Computed Poisson's ratio and density of selected crystals that contain zinc

This table collects calculated Poisson's ratio and density for 7 crystals that contain zinc. All values come from SevenNet-0 calculations carried out in SevenNet.

```
crystal       structure  Poisson's ratio  density (g/cm³)
LaZnGa            P-6m2             0.41              6.5
ZnInNiSn           P3m1             0.39              7.6
Zn2Ga2CdGeO8         Cm             0.39              5.9
ZnCd3Te2Se2        P3m1             0.37              5.4
Zn3Ga2GeO8           Cm             0.36              5.7
Mg2Zn3O5            R3m             0.35              4.4
Mg3ZnS4           Pm-3m             0.28              3.1
```

There is a general tendency for the density to be higher in crystals with a higher Poisson's ratio. One exception is LaZnGa: its Poisson's ratio of 0.41 is higher than the 0.39 of ZnInNiSn, but its density, 6.5 g/cm³, is lower than that of ZnInNiSn, 7.6 g/cm³. Of the crystals listed, ZnInNiSn has the highest density, at 7.6 g/cm³, and Mg3ZnS4 the lowest, at 3.1 g/cm³.